Computed mean nearest-neighbour distance, density and density of states near the Fermi level for crystals that contain germanium

The table lists the mean nearest-neighbour distance, density and density of states near the Fermi level of 14 crystals that contain germanium, calculated with PBE in VASP 6.6.1.

```json
[
  {"crystal": "Pt4SiGe3 (I4mm)", "mean nearest-neighbour distance (Å)": 2.51, "density (g/cm³)": 13.27, "DOS within 0.2 eV of the Fermi level (states/eV per atom)": 0.17},
  {"crystal": "NiPd2MoGe2 (P-4m2)", "mean nearest-neighbour distance (Å)": 2.51, "density (g/cm³)": 9.34, "DOS within 0.2 eV of the Fermi level (states/eV per atom)": 1.03},
  {"crystal": "NiGe (zinc blende)", "mean nearest-neighbour distance (Å)": 2.31, "density (g/cm³)": 5.76, "DOS within 0.2 eV of the Fermi level (states/eV per atom)": 0.55},
  {"crystal": "Ge5Sn3 (P-43m)", "mean nearest-neighbour distance (Å)": 2.60, "density (g/cm³)": 5.26, "DOS within 0.2 eV of the Fermi level (states/eV per atom)": 0.07},
  {"crystal": "Si5Ge4Sn (R3m)", "mean nearest-neighbour distance (Å)": 2.43, "density (g/cm³)": 3.96, "DOS within 0.2 eV of the Fermi level (states/eV per atom)": 0.08},
  {"crystal": "Co2PdPtGe2 (P-6m2)", "mean nearest-neighbour distance (Å)": 2.52, "density (g/cm³)": 11.17, "DOS within 0.2 eV of the Fermi level (states/eV per atom)": 0.72},
  {"crystal": "TiCoGe2 (P4/mmm)", "mean nearest-neighbour distance (Å)": 2.58, "density (g/cm³)": 7.45, "DOS within 0.2 eV of the Fermi level (states/eV per atom)": 0.71},
  {"crystal": "Mn3Co3Ge2 (Amm2)", "mean nearest-neighbour distance (Å)": 2.49, "density (g/cm³)": 8.60, "DOS within 0.2 eV of the Fermi level (states/eV per atom)": 1.12},
  {"crystal": "GeSnC8 (R3m)", "mean nearest-neighbour distance (Å)": 1.66, "density (g/cm³)": 5.38, "DOS within 0.2 eV of the Fermi level (states/eV per atom)": 0.13},
  {"crystal": "Ta2NbSi4Ge2 (C2)", "mean nearest-neighbour distance (Å)": 2.60, "density (g/cm³)": 8.62, "DOS within 0.2 eV of the Fermi level (states/eV per atom)": 0.36},
  {"crystal": "Zr3TaSi2Ge2 (Pm)", "mean nearest-neighbour distance (Å)": 2.63, "density (g/cm³)": 7.68, "DOS within 0.2 eV of the Fermi level (states/eV per atom)": 0.43},
  {"crystal": "CaGe (Cmcm)", "mean nearest-neighbour distance (Å)": 2.87, "density (g/cm³)": 3.72, "DOS within 0.2 eV of the Fermi level (states/eV per atom)": 0.43},
  {"crystal": "Ti3NbSi2Ge2 (Pmmm)", "mean nearest-neighbour distance (Å)": 2.62, "density (g/cm³)": 5.77, "DOS within 0.2 eV of the Fermi level (states/eV per atom)": 0.62},
  {"crystal": "BaTiGe (P4/nmm)", "mean nearest-neighbour distance (Å)": 2.90, "density (g/cm³)": 4.42, "DOS within 0.2 eV of the Fermi level (states/eV per atom)": 1.41}
]
```

For mean nearest-neighbour distance, the extremes were BaTiGe at 2.90 Å and GeSnC8 at 1.66 Å. We saw no clear link between the density of states near the Fermi level and the mean nearest-neighbour distance of these crystals.